Computed maximum gap near the Fermi level and defect formation energy for hydrogen interstitials

This table covers 8 hydrogen interstitials. It shows the maximum gap near the Fermi level and defect formation energy of each. The values were computed with r2SCAN, using the unnamed code.

| crystal | crystal structure | defect | max. gap near the Fermi level (eV) | defect formation energy (eV) |
|---|---|---|---|---|
| SiO2 | P4_2/mnm | H interstitial, cell of 25 atoms | 6.51 | 6.70 |
| Mg2ZnO3 | P-3m1 | H interstitial, cell of 49 atoms | 3.15 | 3.45 |
| BaMn2Sb2 | I4/mmm | H interstitial, cell of 26 atoms | 0.28 | 0.70 |
| Si2N2O | Cmc2_1 | H interstitial, cell of 41 atoms | 3.74 | 2.44 |
| InBO3 | R-3c | H interstitial, cell of 41 atoms | 3.43 | 2.48 |
| GaN | zinc blende | H interstitial, cell of 33 atoms | 2.13 | 3.18 |
| GaInN2 | P3m1 | H interstitial, cell of 37 atoms | 0.61 | 1.29 |
| Ag4Br3Cl | Pm-3m | H interstitial, cell of 33 atoms | 1.43 | 1.74 |

The defect formation energy ranges from 0.70 eV to 6.70 eV. The low end is the H interstitial in BaMn2Sb2. The high end is the H interstitial in SiO2. Crystals with a higher defect formation energy mostly have a larger maximum gap near the Fermi level as well. This is a tendency, not a strict rule. An exception: the H interstitial in Mg2ZnO3 has a defect formation energy of 3.45 eV, above the 2.44 eV of the H interstitial in Si2N2O. Its maximum gap near the Fermi level, 3.15 eV, is smaller than the 3.74 eV of the H interstitial in Si2N2O. Split the table by whether the crystals contain oxygen. The 4 that do have a mean defect formation energy of 3.77 eV. The rest have 1.73 eV.